**Calculated band gap and refractive index for crystals that contain fluorine**

For 7 crystals that contain fluorine, the band gap and refractive index were computed at the PBE level with VASP. The values are given in the table. The calculations were carried out on structures relaxed with PBEsol.

```
crystal         structure  band gap (eV)  long-wavelength refractive index
SrZnNF             P4/nmm            1.4                               2.3
PbClF              P4/nmm            3.5                               2.1
CdF2               P3_121            2.3                               1.7
BaSrF4             P4/nmm            6.8                               1.5
SrCaF4             P4/nmm            7.1                               1.5
KMgF3    cubic perovskite            7.3                               1.4
BeF2               P3_121            8.4                               1.3
```

The data showed a general tendency for the band gap to be smaller where the refractive index was higher. Against this tendency, the refractive index of PbClF (2.1) exceeded that of CdF2 (1.7), while the band gap of PbClF, at 3.5 eV, was larger than that of CdF2, at 2.3 eV.